## Computed outward shift of the neighbours, maximum shift of a host atom and defect formation energy for titanium vacancies

Below are calculated outward shift of the neighbours, maximum shift of a host atom and defect formation energy for 10 titanium vacancies. The values come from LDA calculations run in VASP.

<table>
<tr><th>crystal</th><th>crystal structure</th><th>defect</th><th>mean outward shift of neighbours (Å)</th><th>max. shift of a host atom (Å)</th><th>defect formation energy (eV)</th></tr>
<tr><td>TiC</td><td>zinc blende</td><td>Ti vacancy, cell of 31 atoms</td><td>0.35</td><td>0.35</td><td>8.31</td></tr>
<tr><td>TiSiN2O</td><td>P2_1</td><td>Ti vacancy, cell of 29 atoms</td><td>0.23</td><td>0.78</td><td>13.68</td></tr>
<tr><td>ZrTiN2</td><td>R-3m</td><td>Ti vacancy, cell of 27 atoms</td><td>0.11</td><td>0.12</td><td>3.85</td></tr>
<tr><td>HfTiN2</td><td>P4/mmm</td><td>Ti vacancy, cell of 31 atoms</td><td>0.09</td><td>0.09</td><td>3.22</td></tr>
<tr><td>SrTiO3</td><td>cubic perovskite</td><td>Ti vacancy, cell of 39 atoms</td><td>0.07</td><td>0.13</td><td>15.79</td></tr>
<tr><td>Ti3CN2</td><td>P2_1/m</td><td>Ti vacancy (next to 2 C and 4 N), cell of 23 atoms</td><td>0.06</td><td>0.08</td><td>5.75</td></tr>
<tr><td>Ti4CN</td><td>Cmmm</td><td>Ti vacancy (next to 1 C and 2 N), cell of 23 atoms</td><td>0.05</td><td>0.12</td><td>4.61</td></tr>
<tr><td>TiNi5</td><td>F-43m</td><td>Ti vacancy, cell of 23 atoms</td><td>0.01</td><td>0.06</td><td>3.74</td></tr>
<tr><td>TiMnCo2</td><td>Heusler</td><td>Ti vacancy, cell of 31 atoms</td><td>-0.05</td><td>0.05</td><td>3.20</td></tr>
<tr><td>HfTiSi2</td><td>Pmc2_1</td><td>Ti vacancy (site 1 of 2), cell of 31 atoms</td><td>-0.07</td><td>0.10</td><td>3.51</td></tr>
</table>

The largest outward shift of the neighbours belongs to the Ti vacancy in TiC and the smallest outward shift of the neighbours to the Ti vacancy in HfTiSi2. A larger outward shift of the neighbours mostly goes with a larger maximum shift of a host atom.

The Ti vacancy in HfTiN2 has a larger outward shift of the neighbours than the Ti vacancy in Ti4CN, 0.09 Å against 0.05 Å, but a smaller maximum shift of a host atom, 0.09 Å against 0.12 Å. This runs against the trend. Likewise, the Ti vacancy in Ti3CN2 has a larger outward shift of the neighbours than the Ti vacancy in HfTiSi2 (0.06 Å vs. -0.07 Å) but the smaller maximum shift of a host atom of the two (0.08 Å vs. 0.10 Å).

All defects are neutral. Energies refer to exchange of atoms with the pure elements.